Each row is one of 6 crystals that contain silicon. The columns hold the maximum atomic spin moment and density of states near the Fermi level. We calculated them in FLEUR MaX-R8.1 with PBEsol. Before these calculations, the structures had been relaxed with r2SCAN.

| crystal | structure | max. spin moment of an atom (μB) | DOS within 0.2 eV of the Fermi level (states/eV per atom) |
|---|---|---|---|
| Fe2CoSi | F-43m | 2.627 | 0.41 |
| AlFe6Si | R-3m | 2.476 | 0.81 |
| Mn3Si | Cu3Au type | 1.865 | 1.42 |
| Ni2Ru2SiGe | P4mm | 0.576 | 1.15 |
| CoSi | CsCl type | 0.514 | 0.90 |
| CoSi | Pmmn | 0.451 | 0.63 |

Fe2CoSi has the largest maximum atomic spin moment in the table, at 2.627 μB. CoSi (Pmmn) has the smallest maximum atomic spin moment, at 0.451 μB. Knowing the density of states near the Fermi level of a crystal in this table does not tell you much about its maximum atomic spin moment.